**The defect formation energy and maximum shift of a host atom of point defects in crystals that contain iron from calculation**

Each of the 13 point defects in crystals that contain iron in the table has been treated with PBE in VASP 6.6.1, and the defect formation energy and maximum shift of a host atom given there are the results of these calculations.

```
crystal    crystal structure                                                      defect  defect formation energy (eV)  max. shift of a host atom (Å)
Fe2Co3Pt3              P-4m2  Co vacancy (next to 4 Co, 4 Fe and 4 Pt), cell of 31 atoms                         1.635                          0.070
Sr2FeH6                Fm-3m                           Fe interstitial, cell of 37 atoms                         2.474                          0.151
AlFe2B2                 Cmmm                                Al vacancy, cell of 24 atoms                         2.326                          0.071
MgFeO2                  R-3m                            O interstitial, cell of 29 atoms                         1.536                          0.465
ScFe2BiO6                 R3                         Bi-on-Sc antisite, cell of 40 atoms                         5.795                          0.284
FeCoPd                  I4mm                         Fe-on-Pd antisite, cell of 27 atoms                         0.234                          0.081
FeAs2                   Pnnm                                Fe vacancy, cell of 23 atoms                         1.354                          0.103
Fe2Co3                I4/mmm          Fe-on-Co antisite (14-fold site), cell of 25 atoms                        -0.112                          0.019
Fe2BiSbO6                 R3                           Cu interstitial, cell of 31 atoms                         1.838                          0.521
Mg6CdFeO8             P4/mmm                  O vacancy (next to 6 Mg), cell of 31 atoms                         6.453                          0.039
ZrNbFe4                F-43m                         Nb-on-Fe antisite, cell of 24 atoms                         0.842                          0.077
FeSi2                 P4/mmm                            N interstitial, cell of 25 atoms                         1.367                          0.307
Fe                    I4/mmm                            C interstitial, cell of 33 atoms                         0.336                          0.143
```

The maximum shift of a host atom ranges from 0.019 Å for the Fe-on-Co antisite in Fe2Co3 to 0.521 Å for the Cu interstitial in Fe2BiSbO6. Across these crystals, maximum shift of a host atom and defect formation energy appear to vary independently of one another. Consider the Fe vacancy in FeAs2 and the N interstitial in FeSi2. Their defect formation energy is practically the same, 1.354 eV against 1.367 eV, but their maximum shift of a host atom is not, at 0.103 Å against 0.307 Å. The defects are neutral, and their energies refer to atoms exchanged with the pure elements.